Computed work function, density of states near the Fermi level and net spin moment per atom for a set of films with (001) faces

Here the calculated work function, density of states near the Fermi level and net spin moment per atom are shown for 8 films with (001) faces. The values come from vdW-DF-cx calculations carried out in SIESTA. The calculations start from structures that were relaxed earlier with PBEsol.

| crystal | crystal structure | film | work function (eV) | DOS within 0.2 eV of the Fermi level (states/eV per atom) | net moment per atom (μB) |
|---|---|---|---|---|---|
| Ni5Pd(001) | P2/m | 12.2 Å | 5.05 | 1.774 | 0.63 |
| NiPd3(001) | C2/c | 4.4 Å | 5.27 | 1.693 | 0.43 |
| Ni2Pt(001) | P2/m | 12.5 Å | 5.38 | 1.678 | 0.56 |
| NiCu(001) | C2/m | 8.5 Å | 4.65 | 1.244 | 0.15 |
| Co(001) | fcc | 8.7 Å | 4.48 | 1.213 | 1.67 |
| FeCo2(001) | Cmcm | 8.1 Å | 4.82 | 1.081 | 1.89 |
| Nb4CrN5(001) | I4/mmm | 11.0 Å | 3.26 | 0.490 | 0.30 |
| VO2(001) | P4_2/mnm | 7.0 Å | 4.59 | 0.457 | 0.20 |

In this table, the work function and the net spin moment per atom show no clear relation to each other.